The following table reports calculated formation energy and elastic constant C11 for 16 crystals that contain copper, obtained with MACE-MPA-0 in MACE.

| crystal | structure | formation energy (eV/atom) | C11 (GPa) |
|---|---|---|---|
| CoCuPt | I4mm | -0.001 | 309.45 |
| AlCuSn2O6 | R3 | -1.780 | 294.90 |
| Co2Cu4Pt | R3m | 0.074 | 278.78 |
| Co3Ni3Cu2 | P4mm | 0.081 | 246.67 |
| La2TiCuO6 | Fm-3m | -2.821 | 221.15 |
| NiCu2Pt | I4/mmm | -0.070 | 208.80 |
| Al3CuPt4 | P3m1 | -0.596 | 198.74 |
| Co3Cu3Sb2 | P-4m2 | 0.130 | 189.88 |
| Al2CuRh | Heusler | -0.638 | 186.39 |
| Ti2GaCu | I4/mmm | -0.296 | 152.33 |
| InCu6Sn | P4/mmm | 0.026 | 147.25 |
| CoCu2Ag3Sn2 | R3m | 0.194 | 127.84 |
| BaSrCuTeO2 | P4/mmm | -1.801 | 120.96 |
| CoCuAgSn | F-43m | 0.203 | 100.05 |
| CuAgPdSn | F-43m | -0.139 | 92.44 |
| AlCd2CuSe4 | I-4 | -0.629 | 64.67 |

Among the crystals considered, CoCuAgSn has the highest formation energy (0.203 eV/atom), whereas La2TiCuO6 has the lowest formation energy (-2.821 eV/atom). No systematic correlation between the formation energy and the elastic constant C11 is apparent in these data. The 3 crystals that contain oxygen have a mean formation energy of -2.134 eV/atom, compared with -0.128 eV/atom for the remaining crystals. Although the formation energy is almost identical for Al2CuRh (-0.638 eV/atom) and AlCd2CuSe4 (-0.629 eV/atom), the elastic constant C11 differs markedly, at 186.39 GPa and 64.67 GPa, respectively.

It should be kept in mind that such calculations do not establish whether every one of these crystals can be synthesised, and several exist only on paper.